## Table of gap between filled and empty levels and distance to the site's neighbours for germanium-doped crystals that contain sulfur

Calculations with r2SCAN in the unnamed plane-wave code give the gap between filled and empty levels and distance to the site's neighbours of 10 germanium-doped crystals that contain sulfur. The table collects the results.

| crystal | crystal structure | defect | gap between filled and empty levels (eV) | mean distance to neighbours (Å) |
|---|---|---|---|---|
| ZnHgSiS4 | I-4 | Ge-doped, cell of 56 atoms | 2.171 | 2.2202 |
| SrCu2SiS4 | I-42m | Ge-doped, cell of 32 atoms | 1.415 | 2.2122 |
| CdAg2SiS4 | Pmn2_1 | Ge-doped, cell of 32 atoms | 1.403 | 2.2275 |
| SnS2 | Fd-3m | Ge-doped, cell of 48 atoms | 1.389 | 2.4442 |
| Ga2TeS2 | I4_1md | Ge-doped, cell of 30 atoms | 0.384 | 2.5163 |
| ZnS | R3m | Ge-doped, cell of 40 atoms | 0.000 | 2.4362 |
| CuSbS2 | Pnma | Ge-doped, cell of 32 atoms | 0.000 | 2.5121 |
| In2HgS4 | I4_1/amd | Ge-doped, cell of 28 atoms | 0.000 | 2.5465 |
| Ga4CdBi4S | Cm | Ge-doped, cell of 30 atoms | 0.000 | 2.7848 |
| Ga2S3 | P6_1 | Ge-doped, cell of 30 atoms | 0.000 | 2.4095 |

An inverse trend is visible. Crystals with a larger distance to the site's neighbours mostly show a smaller gap between filled and empty levels. Not every pair follows this. Ge-doped Ga2TeS2 has a distance to the site's neighbours of 2.5163 Å, and Ge-doped ZnS one of 2.4362 Å. The gap between filled and empty levels of Ge-doped Ga2TeS2 is larger, however, at 0.384 eV compared with 0.000 eV. The crystals Ge-doped SnS2 and Ge-doped ZnS have almost equal distance to the site's neighbours (2.4442 Å and 2.4362 Å). Yet their gap between filled and empty levels is clearly different (1.389 eV and 0.000 eV). Consider the 3 crystals that contain silicon. Their mean gap between filled and empty levels is 1.663 eV. The remaining crystals average 0.253 eV.